Band gap and net spin moment per atom for a set of crystals that contain bromine

Here are 7 crystals that contain bromine with their band gap and net spin moment per atom, all calculated with HSE06 in the unnamed code. The geometries are those relaxed with PBEsol, a separate step with another method.

| crystal | structure | band gap (eV) | net moment per atom (μB) |
|---|---|---|---|
| CaTiAsBr | Pmm2 | 0.00 | 0.487 |
| PrBi2BrO4 | P4/mmm | 0.00 | 0.241 |
| CaMnAsBr | Pmm2 | 0.00 | 1.253 |
| RbKCuBr4 | I-4m2 | 1.82 | 0.143 |
| CsRbCuBr4 | I-4m2 | 1.99 | 0.143 |
| TiBr2 | fluorite | 2.96 | 0.667 |
| CsVBr3 | P6_3/mmc | 3.04 | 0.600 |

In this table, the band gap does not follow the net spin moment per atom in any clear way. Calculations of this kind cannot show that all of these crystals can be made. Some of them exist only on paper.